### Surface energy and mean nearest-neighbour distance of films that contain nickel

The surface energy and mean nearest-neighbour distance of 12 films that contain nickel are collected here. Each value is the result of a calculation with PBEsol in the unnamed code.

```json
[
  {"crystal": "TiNiSi(001)", "crystal structure": "Pnma", "film": "13.9 Å", "surface energy (J/m²)": 2.94, "mean nearest-neighbour distance (Å)": 2.373},
  {"crystal": "NiPtMo(100)", "crystal structure": "Imm2", "film": "4.0 Å", "surface energy (J/m²)": 2.75, "mean nearest-neighbour distance (Å)": 2.453},
  {"crystal": "FeNi(101)", "crystal structure": "P4/mmm", "film": "10.1 Å", "surface energy (J/m²)": 2.56, "mean nearest-neighbour distance (Å)": 2.446},
  {"crystal": "Co2Ni2Pt(11-20)", "crystal structure": "R3m", "film": "5.1 Å", "surface energy (J/m²)": 2.43, "mean nearest-neighbour distance (Å)": 2.366},
  {"crystal": "NiSi(100)", "crystal structure": "Pnma", "film": "7.6 Å", "surface energy (J/m²)": 2.43, "mean nearest-neighbour distance (Å)": 2.260},
  {"crystal": "Ni2Cu7(10-10)", "crystal structure": "P-31m", "film": "15.0 Å", "surface energy (J/m²)": 2.21, "mean nearest-neighbour distance (Å)": 2.449},
  {"crystal": "YNi2Si2(100)", "crystal structure": "I4/mmm", "film": "7.9 Å", "surface energy (J/m²)": 2.02, "mean nearest-neighbour distance (Å)": 2.365},
  {"crystal": "NiIr2Si6(100)", "crystal structure": "I4/mmm", "film": "7.9 Å", "surface energy (J/m²)": 1.57, "mean nearest-neighbour distance (Å)": 2.357},
  {"crystal": "NiPtGe(100)", "crystal structure": "Pmmn", "film": "4.2 Å", "surface energy (J/m²)": 1.56, "mean nearest-neighbour distance (Å)": 2.358},
  {"crystal": "NiPdGe2(100)", "crystal structure": "Pmn2_1", "film": "7.0 Å", "surface energy (J/m²)": 1.49, "mean nearest-neighbour distance (Å)": 2.364},
  {"crystal": "YNiBi(110)", "crystal structure": "half-Heusler", "film": "13.5 Å", "surface energy (J/m²)": 1.29, "mean nearest-neighbour distance (Å)": 2.693},
  {"crystal": "CoNiRuGe6(110)", "crystal structure": "Imm2", "film": "9.8 Å", "surface energy (J/m²)": 1.02, "mean nearest-neighbour distance (Å)": 2.424}
]
```

The surface energy is highest for TiNiSi(001), at 2.94 J/m², and lowest for CoNiRuGe6(110), at 1.02 J/m². Between the surface energy and the mean nearest-neighbour distance, this table shows no clear connection.